Crystals that contain silicon compared by densities of states near the Fermi level

The table lists the densities of states near the Fermi level of 9 crystals that contain silicon, calculated with r2SCAN in the unnamed code. Structural relaxation had been carried out beforehand with PBE. Unlike the other columns, the mean atomic mass comes directly from the formula.

| crystal | mean atomic mass (u) | DOS within 0.2 eV of the Fermi level (states/eV per atom) |
|---|---|---|
| CaSi2 (R-3m) | 32.08 | 0.146 |
| VSi2 (Fddd) | 35.70 | 0.439 |
| Ti2NiSi6 (Immm) | 35.88 | 0.519 |
| MnSi2 (I4/mcm) | 37.04 | 0.524 |
| Ni3IrSi4 (Pm) | 60.08 | 0.254 |
| HfSi2 (Fddd) | 78.22 | 0.282 |
| Pd2SiGe (P2_1) | 78.39 | 0.287 |
| PtRu3SiGe3 (Pm) | 93.03 | 0.441 |
| TiPt3Si4 (Pm) | 93.18 | 0.513 |

Across this table, the density of states near the Fermi level gives no clear guide to the mean atomic mass. The extremes of density of states near the Fermi level are MnSi2 with 0.524 states/eV per atom and CaSi2 with 0.146 states/eV per atom.